Using the unnamed code at the PBEsol level, we calculated the distance to the site's neighbours and change in volume per atom of 13 point defects in crystals that contain copper. The results are tabulated below.

```
crystal     crystal structure                                              defect  mean distance to neighbours (Å)  change in volume (%)
Cu3Sn                P6_3/mmc                          Ag-doped, cell of 24 atoms                            2.748                 1.909
CuPd7                   Fm-3m                          Zn-doped, cell of 32 atoms                            2.727                 0.270
Ni3Cu3Sn2                Pmm2                          Zn-doped, cell of 32 atoms                            2.675                 0.673
Cu3N                ReO3 type                          Cd-doped, cell of 32 atoms                            2.632                 0.244
NiCu3Pt                   R3m                                            8.33% Mn                            2.604                 0.808
Co2Cu4Pt                  R3m  6.25% Ag, −3.6% biaxial strain in the (0001) plane                            2.546                 1.014
Nb2Al3Cu             P6_3/mmc                                            8.33% Pd                            2.503                 0.313
Cu                        fcc                                             3.7% Be                            2.484                -0.850
NiCu                     R-3m                                              25% Li                            2.484                 0.725
InCuSe2                 I-42d                          As-doped, cell of 32 atoms                            2.457                -0.236
Cr4InCuSe8              F-43m                          As-doped, cell of 28 atoms                            2.424                -0.909
Cu2ZnSnSe4                I-4                           W-doped, cell of 40 atoms                            2.418                -1.017
MgCu2GeTe4              I-42m                                               5% As                            2.416                -1.387
```

Ag-doped Cu3Sn tops the table for change in volume per atom with 1.909 %, while MgCu2GeTe4 with 5% As comes last with -1.387 %. As a rule, though not in every case, the change in volume per atom is larger where the distance to the site's neighbours is larger. Compare Zn-doped CuPd7 with Co2Cu4Pt with 6.25% Ag: the former has the larger distance to the site's neighbours, at 2.727 Å against 2.546 Å, but its change in volume per atom of 0.270 % is smaller than the 1.014 % of Co2Cu4Pt with 6.25% Ag. The 3 crystals that contain selenium have a mean change in volume per atom of -0.721 %, compared with 0.372 % for the rest.